Change in volume per atom and distance to the site's neighbours computed for point defects in crystals that contain iridium

Here are 17 point defects in crystals that contain iridium with their change in volume per atom and distance to the site's neighbours. The values were calculated with PET-MAD-S 1.6, using UPET.

```
crystal,crystal structure,defect,change in volume (%),mean distance to neighbours (Å)
IrRu5,P-6m2,20% Ag,4.27,2.803
Pd2PtIrSi4,Pm,12.5% Cd,1.68,2.759
Ti3IrSi4,Pm,12.5% Ge,1.58,2.635
Ir2P,antifluorite,"Se-doped, cell of 24 atoms",1.55,2.460
VIr,P4/mmm,"Nb-doped, cell of 32 atoms",1.25,2.774
Ni3IrSi4,Pm,"As-doped, cell of 32 atoms",0.85,2.499
Pt3IrSi2Ge2,Pm,25% As,0.69,2.717
AlIr,CsCl type,12.5% Ge,0.68,2.610
TaCo2Ir,P4/mmm,"Ag-doped, cell of 32 atoms",0.40,2.660
ScIrAs,P-62m,11.1% S,0.39,2.667
Ni3IrSi3Ge,Pm,"Al-doped, cell of 32 atoms",0.36,2.538
PtIrSiGe,Pm,12.5% Al,0.32,2.641
Hf2Ir,I4/mcm,12.5% Ag,0.32,2.833
PdIr2W,P-6m2,"11.1% Au, +0.75% biaxial strain in the (0001) plane",0.29,2.808
Ta2NbIr,Heusler,"W-doped, cell of 32 atoms",-0.28,2.775
Al3Ir,P6_3/mmc,25% Co,-2.18,2.618
AgIrSi2,Pmn2_1,25% Co,-2.27,2.628
```

The change in volume per atom does not follow the distance to the site's neighbours in any obvious way in this set. The distance to the site's neighbours is almost identical for AlIr with 12.5% Ge and Al3Ir with 25% Co, at 2.610 Å and 2.618 Å. Their change in volume per atom is not: 0.68 % for AlIr with 12.5% Ge and -2.18 % for Al3Ir with 25% Co.